Using the unnamed code with r2SCAN, the density of states near the Fermi level and distance to the site's neighbours were calculated for 16 point defects in crystals that contain niobium. The table below shows what came out.

```
crystal     crystal structure                      defect  DOS within 0.4 eV of the Fermi level (states/eV per atom)  mean distance to neighbours (Å)
Nb3In                   Pm-3n  Pb-doped, cell of 32 atoms                                                       1.24                            2.992
Nb3Sn                   Pm-3n  Ga-doped, cell of 32 atoms                                                       1.11                            2.883
Nb3Ir                   Pm-3n  Pt-doped, cell of 32 atoms                                                       0.73                            2.898
Ta2NbWMo2                Cmm2  Sn-doped, cell of 24 atoms                                                       0.65                            2.831
Nb3Au2                 I4/mmm   V-doped, cell of 25 atoms                                                       0.64                            3.001
NbS                 NiAs type  Sb-doped, cell of 48 atoms                                                       0.61                            2.660
Nb2AlMo2C3           P6_3/mmc                     16.7% P                                                       0.52                            2.577
NbAs2                  I4/mmm                    11.1% Ti                                                       0.44                            2.794
Nb4VSe8              P6_3/mmc   P-doped, cell of 26 atoms                                                       0.35                            2.430
Ta2Nb2C3                  R3m   V-doped, cell of 28 atoms                                                       0.33                            2.021
ZrHfNbN3                 Imm2  Sc-doped, cell of 30 atoms                                                       0.33                            2.233
TaNb2WO8                 Cmm2                    12.5% Sb                                                       0.33                            2.270
Nb2Si3C5                 P3m1                    8.33% Sb                                                       0.32                            2.095
NbPt2Si3               Pmc2_1  Ta-doped, cell of 24 atoms                                                       0.29                            2.727
NbSi3C4                  P3m1   P-doped, cell of 32 atoms                                                       0.26                            2.330
Hf2Ta3NbC6                 Pm   O-doped, cell of 24 atoms                                                       0.24                            2.365
```

The distance to the site's neighbours spans a range from 2.021 Å for V-doped Ta2Nb2C3 up to 3.001 Å for V-doped Nb3Au2. These are the smallest and largest values in the table. As a rule, crystals with a larger distance to the site's neighbours also have a higher density of states near the Fermi level, though the rule does not hold in every case. One exception is given by O-doped Hf2Ta3NbC6 and V-doped Ta2Nb2C3, with values of distance to the site's neighbours of 2.365 Å and 2.021 Å and values of density of states near the Fermi level of 0.24 states/eV per atom and 0.33 states/eV per atom. Here the crystal with the larger distance to the site's neighbours, O-doped Hf2Ta3NbC6, has the lower density of states near the Fermi level. For Pb-doped Nb3In the distance to the site's neighbours is 2.992 Å, and for V-doped Nb3Au2 it is 3.001 Å, which is very close. The density of states near the Fermi level of the two is not close at all: 1.24 states/eV per atom compared with 0.64 states/eV per atom.